## Calculated net spin moments per atom of crystals of four elements

This table holds calculated net spin moments per atom for 7 crystals of four elements. The method is optB88-vdW, the program SIESTA 5.4.2. Before these calculations, all structures had been relaxed with PBE. Unlike the other columns, the mean atomic mass comes from the formula alone.

```
crystal	net moment per atom (μB)	mean atomic mass (u)
CaCoPdP2 (I-4m2)	0.00	53.5
CaCoPdAs2 (I-4m2)	0.00	71.1
La2FeCoO6 (P4/mmm)	0.45	48.9
MnHg2ReO6 (Fm-3m)	0.40	73.8
Ti2Cr2AlN3 (P6_3mc)	0.46	33.6
LaTi2NbO7 (Cmcm)	0.16	40.0
LaAl2FeO6 (P4/mmm)	0.50	34.5
```

- Net spin moment per atom and mean atomic mass tend to move in opposite directions, a larger net spin moment per atom mostly paired with a lower mean atomic mass.
- Compare MnHg2ReO6 with CaCoPdP2: net spin moment per atom 0.40 μB against 0.00 μB, mean atomic mass 73.8 u against 53.5 u. The net spin moment per atom of MnHg2ReO6 is larger, and still its mean atomic mass is higher.
- For the 3 crystals that contain cobalt, the mean net spin moment per atom is 0.15 μB. For the rest it is 0.38 μB.